# Table of bulk modulus and Young's modulus for crystals that contain oxygen

This table covers 10 crystals that contain oxygen. For each of them it gives the bulk modulus and Young's modulus. The values come from PET-MAD-S 1.6 calculations run in UPET 0.3.1.

| crystal | structure | bulk modulus (GPa) | Young's modulus (GPa) |
|---|---|---|---|
| HfO2 | fluorite | 268.6 | 307 |
| WO3 | ReO3 type | 219.5 | 299 |
| Zr3HfO8 | C222 | 176.4 | 84 |
| Sr2VGaO6 | P4/mmm | 171.3 | 269 |
| Na2TaVO6 | R3 | 119.4 | 107 |
| WMoO6 | P2_1/m | 114.5 | 187 |
| WSiGe4O8 | P2/m | 84.1 | 92 |
| Na4WMoO8 | F-43m | 58.4 | 80 |
| ZrWGe4O8 | P2/m | 55.9 | 91 |
| TaSbO5 | Pmc2_1 | 37.0 | 70 |

Where the bulk modulus is higher, the Young's modulus is mostly higher too. Zr3HfO8 and WMoO6 go against this tendency. Zr3HfO8 has the higher bulk modulus, 176.4 GPa against 114.5 GPa. Yet its Young's modulus is lower, 84 GPa against 187 GPa. The Young's modulus ranges from 70 GPa for TaSbO5 to 307 GPa for HfO2.

These calculations do not show whether every crystal here can be made. Some of them exist only on paper.